# Calculated band gap and surface energy for films with (110) faces

The table below lists band gap and surface energy for 8 films with (110) faces, all calculated with PBE in GPAW 26.7.0.

| crystal | crystal structure | film | band gap (eV) | surface energy (J/m²) |
|---|---|---|---|---|
| SiCO4(110) | C222_1 | 9.0 Å | 4.7 | −0.17 |
| LiI(110) | rock salt | 4.3 Å | 3.9 | 0.09 |
| ZnSe(110) | zinc blende | 10.0 Å | 1.7 | 0.32 |
| InAs(110) | zinc blende | 8.7 Å | 0.8 | 0.45 |
| Si(110) | I4_1/amd | 10.2 Å | 0.0 | 1.14 |
| Fe2CoNi(110) | P4/mmm | 4.1 Å | 0.0 | 1.91 |
| ZnFeCo2(110) | P4/mmm | 6.1 Å | 0.0 | 2.00 |
| Nb(110) | bcc | 9.3 Å | 0.0 | 2.09 |

In general, a larger band gap goes with a lower surface energy in this table.